This table presents the maximum shift of a host atom and outward shift of the neighbours of 9 point defects in crystals that contain oxygen. The values were computed with PET-OMat-S using UPET 0.3.1.

\begin{tabular}{lrrrr}
\hline
crystal & crystal structure & defect & max. shift of a host atom (Å) & mean outward shift of neighbours (Å) \\
\hline
HfSnO4 & Cmmm & Sn-on-Hf antisite, cell of 24 atoms & 0.012 & 0.01 \\
MgZn2O3 & P3m1 & Zn-on-Mg antisite (site 2 of 2), cell of 36 atoms & 0.046 & 0.02 \\
Sr2Fe2Se2OF2 & I4/mmm & Sr vacancy, cell of 35 atoms & 0.241 & 0.24 \\
YAlO3 & R3 & Al-on-Y antisite (site 1 of 2), cell of 40 atoms & 0.244 & -0.20 \\
MgSiO3 & R3c & Si vacancy, cell of 39 atoms & 0.266 & 0.21 \\
YTaO4 & P2\_1 & Ta-on-Y antisite, cell of 24 atoms & 0.284 & -0.17 \\
Al4Bi2O9 & Pbam & O vacancy (site 3 of 4), cell of 29 atoms & 0.391 & -0.05 \\
TaVO5 & Pnma & O vacancy (site 1 of 4), cell of 27 atoms & 0.405 & 0.40 \\
W3MoO12 & P4mm & W vacancy (site 2 of 3), cell of 31 atoms & 1.803 & -0.32 \\
\hline
\end{tabular}

The outward shift of the neighbours ranges from −0.32 Å for the W vacancy in W3MoO12 to 0.40 Å for the O vacancy in TaVO5. No clear relation between the outward shift of the neighbours and the maximum shift of a host atom appears in this table.